Calculated density, maximum zone-centre phonon frequency without LO shift, formation energy and mean nearest-neighbour distance for crystals that contain tellurium

The following table gives calculated values of density, maximum zone-centre phonon frequency without LO shift, formation energy and mean nearest-neighbour distance for 9 crystals that contain tellurium. All calculations used rev-vdW-DF2 and were run in VASP.

```
crystal              density (g/cm³)  max. phonon at Γ, no LO shift (cm⁻¹)  formation energy (eV/atom)  mean nearest-neighbour distance (Å)
BiTeCl (P6_3mc)                6.239                                189.83                      −0.652                                3.004
Mg2Al2Te2S3 (P-3m1)            3.482                                548.30                      −1.084                                2.437
Pt3TeSe5 (P31m)                9.548                                201.52                      −0.368                                2.562
Bi2Te2Se (R-3m)                7.623                                146.49                      −0.299                                3.076
Mg2Ga2Te2S3 (P-3m1)            4.133                                420.58                      −0.948                                2.448
GeBi2Sb2Te7 (P-3m1)            6.929                                162.99                      −0.164                                3.060
ZnCdTe2 (P-3m1)                5.777                                164.92                      −0.288                                2.767
Mo2TeSeS2 (P3m1)               6.324                                420.23                      −0.707                                2.493
Mg2In2Te2S3 (P-3m1)            4.423                                369.72                      −0.862                                2.582
```

The maximum zone-centre phonon frequency without LO shift is highest for Mg2Al2Te2S3 and lowest for Bi2Te2Se, at 548.30 cm⁻¹ and 146.49 cm⁻¹ respectively. In general, the higher the maximum zone-centre phonon frequency without LO shift, the smaller the mean nearest-neighbour distance, although the trend is not strict. Compare BiTeCl and ZnCdTe2: the maximum zone-centre phonon frequency without LO shift is 189.83 cm⁻¹ for BiTeCl and 164.92 cm⁻¹ for ZnCdTe2, so BiTeCl has the higher maximum zone-centre phonon frequency without LO shift. Its mean nearest-neighbour distance, however, is larger: 3.004 Å against 2.767 Å. Averaged over the 4 crystals that contain sulfur, the maximum zone-centre phonon frequency without LO shift is 439.71 cm⁻¹, compared with 173.15 cm⁻¹ for the remaining crystals. In the series Mg2Al2Te2S3 548.30 cm⁻¹, Mg2Ga2Te2S3 420.58 cm⁻¹, Mg2In2Te2S3 369.72 cm⁻¹, one element moves down a group of the periodic table, and the maximum zone-centre phonon frequency without LO shift falls at each step. Whether every crystal in the list can be made is not decided by such calculations. Some of them are purely hypothetical.